The table lists the mean nearest-neighbour distance and density of 15 crystals that contain ruthenium, calculated with r2SCAN in GPAW. The mean atomic mass is derived from the composition and does not depend on the calculations. Whether every crystal listed here can be synthesized is not established by these calculations. Some are known only as hypothetical structures.

| crystal | structure | mean nearest-neighbour distance (Å) | mean atomic mass (u) | density (g/cm³) |
|---|---|---|---|---|
| Co2NiRuSi8 | Cmmm | 2.318 | 41.86 | 5.2 |
| Al2Ru3 | P-6m2 | 2.411 | 71.43 | 7.7 |
| RhRu7 | P-6m2 | 2.639 | 101.30 | 12.4 |
| Ru3Mo | P3m1 | 2.667 | 99.79 | 11.8 |
| SrRu2O6 | P-31m | 1.993 | 42.86 | 5.2 |
| RuO2 | rutile | 1.930 | 44.36 | 7.1 |
| TiNb3Al2Ru6 | P-3m1 | 2.663 | 82.25 | 9.2 |
| Al2RhRu | Pm | 2.571 | 64.49 | 8.0 |
| Li4NiRu3O8 | R-3m | 2.072 | 32.35 | 5.8 |
| HfInIrRu | F-43m | 2.787 | 146.65 | 14.6 |
| Al4CoNiRu2 | Cmmm | 2.521 | 53.46 | 7.1 |
| Sr2TiRuO6 | P4/mmm | 2.114 | 42.02 | 5.8 |
| Al3GaRu2 | C2 | 2.569 | 58.80 | 7.1 |
| Ru2P | antifluorite | 2.391 | 77.70 | 9.2 |
| BaRu2 | P6/mmm | 2.763 | 113.16 | 7.3 |

The largest mean nearest-neighbour distance belongs to HfInIrRu (2.787 Å). The smallest belongs to RuO2 (1.930 Å). As a tendency, the mean nearest-neighbour distance is larger for the crystals with a higher mean atomic mass. The tendency fails for RuO2 and Co2NiRuSi8. Although RuO2 has the higher mean atomic mass, 44.36 u against 41.86 u, its mean nearest-neighbour distance of 1.930 Å is smaller than the 2.318 Å of Co2NiRuSi8. The same holds for Ru2P relative to Al3GaRu2: the mean atomic mass is higher for Ru2P (77.70 u vs. 58.80 u), whereas the mean nearest-neighbour distance is smaller (2.391 Å vs. 2.569 Å).